Computed values of elastic constant C44, Young's modulus and elastic constant C33 for crystals of four elements

The 9 crystals of four elements in the table below are compared by their elastic constant C44, Young's modulus and elastic constant C33, which were computed with UPET at the PET-OMAD-S level.

| crystal | C44 (GPa) | Young's modulus (GPa) | C33 (GPa) |
|---|---|---|---|
| BeHg3SeS3 (R3m) | 16 | 41 | 127.4 |
| SrGaGeH (P3m1) | 36 | 81 | 58.2 |
| AlGa2InAs4 (P-42m) | 43 | 82 | 90.3 |
| AlGaIn2P4 (P3m1) | 29 | 89 | 146.8 |
| Al8SbAsP6 (R3m) | 32 | 94 | 146.2 |
| Li2TiWO6 (R3) | 58 | 172 | 240.1 |
| Sr2ScAsO6 (P4/mmm) | 68 | 221 | 288.9 |
| Ta2NbV3C6 (P-6) | 108 | 292 | 572.4 |
| TiVCN (P4/mmm) | 139 | 411 | 621.6 |

Crystals with a higher Young's modulus tend to have a higher elastic constant C44 as well, although this is a general tendency and not a strict rule. One exception can be seen when comparing AlGaIn2P4 with SrGaGeH. Although AlGaIn2P4 has the higher Young's modulus (89 GPa against 81 GPa), its elastic constant C44 of 29 GPa is lower than that of SrGaGeH, which is 36 GPa. Taking only the 3 crystals that contain aluminium, the mean elastic constant C44 is 35 GPa, while for the remaining crystals it is 71 GPa. The two ends of the range of elastic constant C44 are TiVCN, with the highest elastic constant C44 of 139 GPa, and BeHg3SeS3, with the lowest elastic constant C44 of 16 GPa.